For 7 films that contain lanthanum, we calculated the mean nearest-neighbour distance, minimum direct gap and ionisation energy. The calculations used PBEsol and were carried out in SIESTA.

| crystal | crystal structure | film | mean nearest-neighbour distance (Å) | minimum direct gap (eV) | ionisation energy (eV) |
|---|---|---|---|---|---|
| LaCl3(10-10) | P6_3/m | 13.2 Å | 2.90 | 3.790 | 7.451 |
| LaNiBi(110) | half-Heusler | 9.4 Å | 2.64 | 0.513 | 3.252 |
| La2O3(11-20) | P-3m1 | 9.8 Å | 2.33 | 3.263 | 3.702 |
| BaLaHfBiO6(001) | – | 9 Å, Bi at the surface | 2.17 | 2.761 | 5.002 |
| BaLaYHfO6(001) | – | 9 Å, Y at the surface | 2.16 | 3.594 | 4.595 |
| BaLaScHfO6(001) | – | 9 Å, Sc at the surface | 2.11 | 3.716 | 5.621 |
| LaNbO4(001) | I4_1/a | 14.7 Å | 1.96 | 3.818 | 6.713 |

Of all the crystals here, LaCl3(10-10) has the highest ionisation energy, at 7.451 eV. LaNiBi(110) has the lowest, at 3.252 eV. Crystals with a larger minimum direct gap tend to have a higher ionisation energy as well.

La2O3(11-20) and BaLaHfBiO6(001) break the pattern. The minimum direct gap of La2O3(11-20), 3.263 eV, is larger than the 2.761 eV of BaLaHfBiO6(001). Even so, its ionisation energy is lower: 3.702 eV against 5.002 eV. The minimum direct gap barely separates LaCl3(10-10) (3.790 eV) from BaLaScHfO6(001) (3.716 eV). The ionisation energy does, at 7.451 eV and 5.621 eV.